**Calculated Debye temperature and formation energy of crystals of three elements**

Calculated Debye temperature and formation energy for 15 crystals of three elements are given in the table. The calculations used PET-OMat-S as implemented in UPET. The mean atomic mass is not a result of the calculations. It follows directly from the formula.

```
crystal                mean atomic mass (u)  elastic Debye temperature (K)  formation energy (eV/atom)
TiCr2Ga5 (I4/mmm)                        63                          367.9                      -0.103
Co2RuSi6 (Immm)                          43                          386.6                      -0.373
Co2PtRh (Cmmm)                          104                          384.6                      -0.012
Ni2RhRu (P3m1)                           80                          424.4                       0.101
HfCrN2 (P3m1)                            65                          340.2                      -0.922
Si2Ge5C5 (Pm)                            40                          621.3                       0.459
NiCu2Pt (C2/m)                           95                          334.0                      -0.098
Zr5SiN8 (R-3m)                           43                          531.5                      -1.333
ZrFe6Si6 (P6/mmm)                        46                          553.3                      -0.499
InNiSn (half-Heusler)                    97                          253.9                      -0.195
AlCuIr (half-Heusler)                    94                           76.3                       0.004
TiNbGe2 (Pmmm)                           72                          345.1                      -0.342
Al4AsP3 (P3m1)                           34                          486.0                      -0.583
In3CoNi2 (Cmmm)                          87                          305.9                      -0.096
AlIn2Sb3 (I-4m2)                        104                          205.2                      -0.114
```

On the whole, the mean atomic mass runs against the Debye temperature: where the Debye temperature is higher, the mean atomic mass is usually lower. This does not hold for Co2PtRh and In3CoNi2. Although the Debye temperature of Co2PtRh is higher (384.6 K compared with 305.9 K), its mean atomic mass is higher (104 u compared with 87 u). At the upper end of the Debye temperature values is Si2Ge5C5 with 621.3 K. At the lower end is AlCuIr with 76.3 K.